The table lists the density and volume per atom of 7 crystals of space group P2_1/m, calculated with PBEsol in the unnamed code.

```
crystal  density (g/cm³)  volume per atom (Å³)
Ga                   6.4                  18.0
TaSe3                8.1                  21.5
Sn3O4                5.6                  17.9
NaOH                 2.1                  10.4
Ge                   5.3                  22.8
Al                   2.7                  16.7
Bi                  10.4                  33.4
```

The density is highest for Bi (10.4 g/cm³) and lowest for NaOH (2.1 g/cm³). A larger volume per atom is, as a rule, accompanied by a higher density. Ge and Ga go against this tendency. The volume per atom of Ge is larger (22.8 Å³ against 18.0 Å³), yet its density is lower: 5.3 g/cm³ against 6.4 g/cm³. Density is the mean atomic mass divided by the volume per atom. With mass in u and volume in Å³, multiplying by 1.6605 gives g/cm³.